Computed shear modulus, density and bulk modulus of crystals that contain molybdenum

For 6 crystals that contain molybdenum, the shear modulus, density and bulk modulus were calculated with PET-OMat-S in UPET. The results are given below. Whether each of these crystals can actually be made is not shown by such calculations, and some exist only on paper.

\begin{tabular}{lrrrr}
\hline
crystal & structure & shear modulus (GPa) & density (g/cm³) & bulk modulus (GPa) \\
\hline
Ta2CrMoP4 & Pm & 83.0 & 8.757 & 140.8 \\
TaNbAlMo3 & Cmm2 & 59.9 & 9.897 & 196.3 \\
ZrMnOsMo & I-4m2 & 60.3 & 11.470 & 188.8 \\
TiAlWMo & P4mm & 78.5 & 9.263 & 173.1 \\
Zr3MoSi4 & Pm & 91.6 & 5.963 & 151.9 \\
Ti2MoSi5Ge & Cm & 90.0 & 5.199 & 141.3 \\
\hline
\end{tabular}

There is an inverse tendency: where the density is higher, the shear modulus is usually lower. ZrMnOsMo is an exception to this: its density is higher than that of TaNbAlMo3 (11.470 g/cm³ against 9.897 g/cm³), yet its shear modulus is higher (60.3 GPa against 59.9 GPa). The largest and smallest values of density are found for ZrMnOsMo (11.470 g/cm³) and Ti2MoSi5Ge (5.199 g/cm³) respectively.